# Crystals of space group P4/nmm compared by c-axis product of resistivity and mean free path, elastic constant C33, Drude plasma energy and shear modulus

For 11 crystals of space group P4/nmm, the c-axis product of resistivity and mean free path, elastic constant C33, Drude plasma energy and shear modulus were calculated with PBEsol in VASP. The results are listed in the table below.

```
crystal  c-axis product of resistivity and mean free path (×10⁻¹⁶ Ω m²)  C33 (GPa)  Drude plasma energy (eV)  shear modulus (GPa)
TaPt                                                               19.3      372.9                      5.12                88.96
TaMo                                                                7.8      375.3                      7.62               102.24
TaSiGe                                                             17.0      339.6                      5.52               115.57
InBi                                                               35.7       44.9                      4.04                19.80
TaPd                                                               18.2      312.1                      4.93                69.61
ZrTiSi                                                             20.0      299.3                      3.71                67.54
YTiGa                                                              20.9      116.0                      2.63                36.83
TiAu                                                               25.8      229.5                      4.01                71.66
HfTiGe                                                             26.6      278.3                      3.72                43.97
LiAlSi                                                            124.0       82.2                      2.32                22.48
VAu                                                                14.9      230.8                      4.27                42.75
```

Sorted by shear modulus, the crystals fall roughly into the same order by elastic constant C33. A higher shear modulus usually comes with a higher elastic constant C33. TiAu and ZrTiSi run against this tendency. Although the shear modulus of TiAu is higher, 71.66 GPa as against 67.54 GPa, its elastic constant C33 (229.5 GPa) is lower than that of ZrTiSi (299.3 GPa). The shear modulus ranges from 19.80 GPa for InBi to 115.57 GPa for TaSiGe.